**Calculated band gap and net spin moment per atom of crystals of four elements**

We calculated the band gap and net spin moment per atom of 7 crystals of four elements at the PBE0 level with the unnamed code. The values are listed in the table below. All calculations used structures that had been relaxed beforehand with PBE. We note that the mean atomic mass follows from the composition and was not computed.

```
crystal             mean atomic mass (u)  band gap (eV)  net moment per atom (μB)
Sr2NiMoO6 (I4/m)                      43           3.80                      0.20
RbK2Mn2F7 (I4/mmm)                    34           4.85                      0.83
ZnFeC2O6 (R-3)                        24           0.00                      0.40
Li2CuW2O8 (P-1)                       44           4.22                      0.08
HfZnFe2O6 (R3)                        45           4.40                      0.00
FeCuC2O6 (R-3)                        24           1.30                      0.50
Sr2NiWO6 (I4/m)                       51           4.68                      0.20
```

There is a general tendency for the mean atomic mass to decrease as the net spin moment per atom increases. RbK2Mn2F7 and ZnFeC2O6 depart from this trend: RbK2Mn2F7 has the larger net spin moment per atom (0.83 μB against 0.40 μB), yet its mean atomic mass is higher (34 u against 24 u). RbK2Mn2F7 shows the largest net spin moment per atom of all entries, 0.83 μB. At the other end of the range lies HfZnFe2O6, with 0.00 μB.